Crystals of space group Immm: density, electronic permittivity and volume per atom

The table below gives the density, electronic permittivity and volume per atom of 6 crystals of space group Immm. All values were obtained from PBEsol calculations carried out in Quantum ESPRESSO 7.5.

```
crystal   density (g/cm³)  electronic relative permittivity  volume per atom (Å³)
Al2InN3               5.9                             6.499                   9.8
HfTi3O8               5.7                             6.938                  10.9
CsO                   4.9                             3.280                  25.2
Li2TiO3               3.6                             5.370                   8.5
Li3BrCl2              2.7                             3.235                  17.4
LiC                   1.4                             3.421                  11.4
```

Crystals with a higher electronic permittivity generally have a smaller volume per atom. HfTi3O8 and Li2TiO3 depart from this pattern: with 6.938 against 5.370, HfTi3O8 has the higher electronic permittivity, yet its volume per atom of 10.9 Å³ is larger than the 8.5 Å³ found for Li2TiO3.